### Calculated elastic constant C11, elastic constant C44 and density of states near the Fermi level for crystals that contain cadmium

LDA calculations in SIESTA supplied the elastic constant C11, elastic constant C44 and density of states near the Fermi level of the 10 crystals that contain cadmium in the following table.

\begin{tabular}{lrrr}
\hline
crystal & C11 (GPa) & C44 (GPa) & DOS within 0.2 eV of the Fermi level (states/eV per atom) \\
\hline
CdPd (CsCl type) & 157.82 & 90.99 & 0.38 \\
CdSe (rock salt) & 155.05 & 27.72 & 0.32 \\
Cd3SeS2 (P-3m1) & 135.74 & 48.09 & 0.19 \\
CdAgN (P-6m2) & 124.70 & 15.97 & 0.08 \\
HgCdSe2 (P4/mmm) & 124.31 & 22.94 & 0.32 \\
CdCu3S4 (P3m1) & 110.39 & 11.55 & 0.63 \\
CdSe (NiAs type) & 101.91 & 13.96 & 0.05 \\
Li2CdGe (Heusler) & 69.19 & 56.64 & 0.31 \\
Li2CdSi (Heusler) & 66.92 & 63.08 & 0.31 \\
In2Cd (antifluorite) & 56.88 & 5.35 & 0.37 \\
\hline
\end{tabular}

- Of the crystals in the table, CdCu3S4 has the highest density of states near the Fermi level, at 0.63 states/eV per atom, and CdSe (NiAs type) the lowest, at 0.05 states/eV per atom.
- Whether the elastic constant C11 is high or low tells little about the density of states near the Fermi level of these crystals.
- For CdAgN and HgCdSe2 the elastic constant C11 is nearly equal (124.70 GPa, 124.31 GPa), while the density of states near the Fermi level differs markedly (0.08 states/eV per atom, 0.32 states/eV per atom).